Here we collect 10 crystals that contain zinc. For each one the table gives the density and minimum direct gap, calculated with PBEsol using VASP 6.6.1.

| crystal | density (g/cm³) | minimum direct gap (eV) |
|---|---|---|
| Rb3ZnCl5 (I4/mcm) | 3.1 | 4.286 |
| Zn2BeS3 (R3m) | 3.7 | 2.783 |
| Zn4CdS5 (I-4m2) | 4.4 | 1.729 |
| Mg2Zn2CdSe5 (I-4m2) | 4.6 | 1.359 |
| Mg2Zn5O7 (Cm) | 4.9 | 1.237 |
| Zn6Te2SeS3 (Pmm2) | 5.1 | 1.083 |
| Zn2InAgSe4 (I-42m) | 5.6 | 0.400 |
| Zn2Cd3Te5 (R3m) | 5.8 | 0.680 |
| ZnHgS2 (P2) | 6.9 | 0.546 |
| ZnPb4Te4Se (R3m) | 8.1 | 0.613 |

On the whole, a larger minimum direct gap goes with a lower density in this table. Expect some exceptions. Not every pair follows this. For ZnPb4Te4Se the minimum direct gap is 0.613 eV and the density is 8.1 g/cm³. For Zn2InAgSe4 they are 0.400 eV and 5.6 g/cm³. So the larger minimum direct gap here comes with the higher density.

The highest density in the table belongs to ZnPb4Te4Se (8.1 g/cm³). The lowest density belongs to Rb3ZnCl5 (3.1 g/cm³). Crystals that contain tellurium (3 of them) have a mean density of 6.3 g/cm³, whereas the other crystals average 4.7 g/cm³.